Listed below are the calculated elastic constant C12 and volume per atom of 14 crystals that contain beryllium. All values come from r2SCAN calculations carried out in VASP.

| crystal | structure | C12 (GPa) | volume per atom (Å³) |
|---|---|---|---|
| BeSnSb2 | I-42d | 37 | 28.3 |
| BeTe | wurtzite | 34 | 22.7 |
| BeAg2PbS4 | I-42m | 55 | 21.8 |
| HfBeAg2S4 | I-42m | 65 | 21.2 |
| BeAg2SnS4 | I-42m | 60 | 21.1 |
| Be2TeSe | I-42d | 45 | 19.9 |
| Be2SiGeAs4 | I-4 | 51 | 19.4 |
| Be4CdSe3S2 | I-4m2 | 28 | 18.0 |
| BeSe | wurtzite | 47 | 17.3 |
| Be2SiGeP4 | I-4 | 58 | 17.1 |
| BeCu3S4 | P-43m | 76 | 16.5 |
| BeS | wurtzite | 56 | 14.5 |
| Be2Ge | antifluorite | 69 | 12.8 |
| Be2C | antifluorite | 7 | 6.8 |

Within this table, the volume per atom and the elastic constant C12 appear to be unrelated. Among these crystals, the elastic constant C12 of BeCu3S4 is the highest, at 76 GPa. That of Be2C is the lowest, at 7 GPa. For BeS 56 GPa, BeSe 47 GPa, BeTe 34 GPa, where one element is replaced by the next one down its group, the elastic constant C12 decreases at each step.